Worked example: distance to the site's neighbours and maximum gap near the Fermi level of point defects in crystals that contain titanium

In this exercise we work with 7 point defects in crystals that contain titanium, whose distance to the site's neighbours and maximum gap near the Fermi level were computed at the PBE level in CP2K.

```
crystal,crystal structure,defect,mean distance to neighbours (Å),max. gap near the Fermi level (eV)
KLaTi2O6,Amm2,"Hf-doped, cell of 30 atoms",2.0630,2.32
HfTi3O8,P2/m,6.25% N,2.0435,1.68
BaTiO3,Amm2,25% Ni,1.9172,1.42
Sr2ZrTiO6,I4/m,"Cl-doped, cell of 40 atoms",2.4385,2.58
HfTiO4,Pmma,25% Pd,2.0334,1.02
TiSiC2,P3m1,"Al-doped, cell of 36 atoms",2.0055,1.14
SrCaTi2O6,I-42m,16.7% Cl,2.5726,2.21
```

As a rule, though not without exceptions, a larger maximum gap near the Fermi level goes together with a larger distance to the site's neighbours in this table. BaTiO3 with 25% Ni runs against this trend. Its maximum gap near the Fermi level is larger than that of HfTiO4 with 25% Pd (1.42 eV against 1.02 eV), yet its distance to the site's neighbours is smaller (1.9172 Å against 2.0334 Å). At the top of the range stands SrCaTi2O6 with 16.7% Cl, with a distance to the site's neighbours of 2.5726 Å. At the bottom stands BaTiO3 with 25% Ni, with 1.9172 Å.